**Calculated maximum gap near the Fermi level, change in volume per atom and distance to the site's neighbours of tungsten-doped crystals**

Below are 12 tungsten-doped crystals with their maximum gap near the Fermi level, change in volume per atom and distance to the site's neighbours. The values come from calculations with r2SCAN, run in VASP 6.6.1.

```
crystal   crystal structure                     defect  max. gap near the Fermi level (eV)  change in volume (%)  mean distance to neighbours (Å)
AgReO4               I4_1/a  W-doped, cell of 24 atoms                                2.06                -2.884                           1.8046
KNbO3                   R3m  W-doped, cell of 35 atoms                                1.95                -2.334                           1.9446
LiIO3                  P6_3  W-doped, cell of 30 atoms                                3.65                -1.739                           1.7985
ZrO2               P4_2/nmc  W-doped, cell of 24 atoms                                2.62                -1.613                           2.0083
CdS             zinc blende  W-doped, cell of 32 atoms                                1.75                -0.870                           2.3303
NbFeSb         half-Heusler  W-doped, cell of 24 atoms                                0.54                -0.617                           2.5098
TaNbO5                 Immm  W-doped, cell of 28 atoms                                2.18                -0.503                           1.9464
ZrSiO4             I4_1/amd  W-doped, cell of 48 atoms                                2.80                -0.470                           2.1837
NbInO4                 P2/c  W-doped, cell of 24 atoms                                3.16                -0.129                           1.9839
LuYTa2O8                 C2  W-doped, cell of 24 atoms                                2.97                -0.015                           1.8966
Re2MoSe4                 P1  W-doped, cell of 28 atoms                                1.14                 0.383                           2.6249
LaVO4              I4_1/amd  W-doped, cell of 36 atoms                                3.46                 1.380                           1.7867
```

- A larger maximum gap near the Fermi level goes with a smaller distance to the site's neighbours in most cases here.
- W-doped ZrSiO4 and W-doped KNbO3 go against this. The maximum gap near the Fermi level of W-doped ZrSiO4 is larger, 2.80 eV against 1.95 eV. Yet its distance to the site's neighbours is larger, 2.1837 Å against 1.9446 Å.
- W-doped NbInO4 and W-doped AgReO4 break the tendency too. W-doped NbInO4 has the larger maximum gap near the Fermi level, 3.16 eV against 2.06 eV. Yet its distance to the site's neighbours is larger: 1.9839 Å against 1.8046 Å.
- Averaged over the 9 crystals that contain oxygen, the distance to the site's neighbours is 1.9281 Å. For the others it is 2.4883 Å.